Calculations with PBE in GPAW 26.7.0 were carried out for 13 films that contain germanium. The table gives the resulting density of states near the Fermi level and work function. Prior to these calculations, all structures were relaxed with PBEsol.

```
crystal              crystal structure                    film  DOS within 0.2 eV of the Fermi level (states/eV per atom)  work function (eV)
Ge2Sn(100)                           –  9 Å, Ge at the surface                                                      0.540                 4.3
Si3Ge3C2(11-20)                   P3m1                   6.7 Å                                                      0.231                 4.3
Ca2AgGe(010)                      Amm2                   5.8 Å                                                      0.691                 3.0
PtGe2(100)                        Pnnm                  14.4 Å                                                      0.446                 4.8
Ti2Ni3Pt3Si3Ge(110)                  –  7 Å, Ti at the surface                                                      0.565                 4.3
Ru2SiGe(110)                    P4/mmm                   8.3 Å                                                      0.457                 4.8
NbCo6Ge6(10-11)                 P6/mmm                  11.2 Å                                                      0.719                 4.8
PdPtSiGe(100)                   Pmn2_1                   5.4 Å                                                      0.450                 4.6
Pt2Ge(10-10)                     P-62m                  17.6 Å                                                      0.268                 5.0
HfTiSi2Ge2(100)                     C2                   4.3 Å                                                      0.653                 4.2
Mn2RuGe(100)                      Ama2                   4.1 Å                                                      1.002                 4.6
Pd2SiGe(100)                      P2_1                   9.8 Å                                                      0.345                 4.5
WSiGe(100)                        I4mm                   8.1 Å                                                      0.544                 4.8
```

In this table, the work function shows no clear dependence on the density of states near the Fermi level. The highest density of states near the Fermi level in the table belongs to Mn2RuGe(100) (1.002 states/eV per atom), the lowest to Si3Ge3C2(11-20) (0.231 states/eV per atom).